## Calculation record: reflectance at 589 nm and lattice parameter a of crystals with the cubic perovskite structure

Calculations with r2SCAN in VASP 6.6.1 gave the reflectance at 589 nm and lattice parameter a of 9 crystals with the cubic perovskite structure, which the table reports.

```
crystal,reflectance at 589 nm (%),a (Å)
NaCdF3,3.0,4.3691
LaYO3,16.8,4.2938
LaInO3,15.4,4.1399
BaSnO3,14.1,4.1358
PbTiO3,24.8,3.9283
LaGaO3,14.2,3.8825
PrGaO3,14.5,3.8500
SrGeO3,13.3,3.8096
SrSiO3,10.0,3.6624
```

The table shows no clear relation between the lattice parameter a and the reflectance at 589 nm. NaCdF3 shows the largest lattice parameter a in the table, 4.3691 Å. The smallest lattice parameter a, 3.6624 Å, belongs to SrSiO3.